### Calculated formation energy and mean nearest-neighbour distance for crystals of space group I4/mcm

SevenNet calculations at the SevenNet-0 level gave the formation energy and mean nearest-neighbour distance of the 12 crystals of space group I4/mcm listed here. Mean atomic mass comes from the formula, not from the calculations.

| crystal | mean atomic mass (u) | formation energy (eV/atom) | mean nearest-neighbour distance (Å) |
|---|---|---|---|
| Na2Li | 17.6 | 0.051 | 3.2662 |
| Na2In | 53.6 | −0.089 | 3.2494 |
| InTe | 121.2 | −0.319 | 3.0577 |
| CdPbTe2 | 143.7 | −0.309 | 3.0534 |
| Hf2Ge | 143.2 | −0.662 | 2.7755 |
| KBa4P3O | 77.5 | −1.288 | 2.6957 |
| Ta2Ni | 140.2 | −0.265 | 2.5792 |
| PdSi2 | 54.2 | −0.179 | 2.4169 |
| SrSnO3 | 50.9 | −2.254 | 2.1887 |
| CaSnO3 | 41.4 | −2.225 | 2.1479 |
| MgSnO3 | 38.2 | −1.782 | 2.0947 |
| LaGaO3 | 51.3 | −2.701 | 2.0917 |

Crystals with a larger mean nearest-neighbour distance mostly have a higher formation energy. Compare InTe and PdSi2: the mean nearest-neighbour distance is 3.0577 Å against 2.4169 Å, the formation energy −0.319 eV/atom against −0.179 eV/atom, so InTe combines a larger mean nearest-neighbour distance with a formation energy that is lower. The tendency also fails for Hf2Ge and Ta2Ni. Although the mean nearest-neighbour distance of Hf2Ge is larger (2.7755 Å against 2.5792 Å), its formation energy is lower (−0.662 eV/atom against −0.265 eV/atom for Ta2Ni). Series with one element replaced down its group: MgSnO3 −1.782 eV/atom, CaSnO3 −2.225 eV/atom, SrSnO3 −2.254 eV/atom. Each step lowers the formation energy.